### Minimum direct gap and effective electron mass computed for crystals that contain antimony

Calculations with LDA in SIESTA give the minimum direct gap and effective electron mass of the 12 crystals that contain antimony shown in the table. The crystal structures were relaxed beforehand with r2SCAN. Calculations of this kind do not show whether all of these crystals can be made. Some of them exist only on paper.

```
crystal      structure  minimum direct gap (eV)  electron mass (mₑ)
Li3SbS4          I-43m                      1.7               0.965
K3SbCl6          Fm-3m                      3.2               0.615
Li3SbO4          P-43n                      2.4               0.502
K3SbO4           P-43n                      2.7               0.463
K3SbS4           I-43m                      2.2               0.449
Na3SbO4          P-43n                      2.3               0.393
CsRbAgSbCl6      F-43m                      2.3               0.336
Al4SbAs2P          R3m                      0.7               0.329
Al5SbAs4          Imm2                      0.9               0.320
Sr2Ca2BiSbO       I4mm                      1.0               0.167
Al2SbAs           Pmm2                      0.9               0.144
Al4Ga2Sb5As         Cm                      0.4               0.057
```

In general, the larger the effective electron mass, the larger the minimum direct gap, although the trend is not strict. Compare Li3SbS4 and K3SbO4: the effective electron mass is 0.965 mₑ for Li3SbS4 and 0.463 mₑ for K3SbO4, so Li3SbS4 has the larger effective electron mass. Its minimum direct gap, however, is smaller: 1.7 eV against 2.7 eV.

Likewise, Al4SbAs2P has a larger effective electron mass than Sr2Ca2BiSbO, 0.329 mₑ against 0.167 mₑ, while the minimum direct gap of Al4SbAs2P is smaller than that of Sr2Ca2BiSbO, 0.7 eV against 1.0 eV. Of all entries, K3SbCl6 has the largest minimum direct gap (3.2 eV) and Al4Ga2Sb5As the smallest (0.4 eV). In the series Li3SbO4 2.4 eV, Na3SbO4 2.3 eV, K3SbO4 2.7 eV, one element moves down a group of the periodic table, but the minimum direct gap does not change in one direction throughout. Averaged over the 4 crystals that contain arsenic, the minimum direct gap is 0.7 eV, compared with 2.2 eV for the remaining crystals.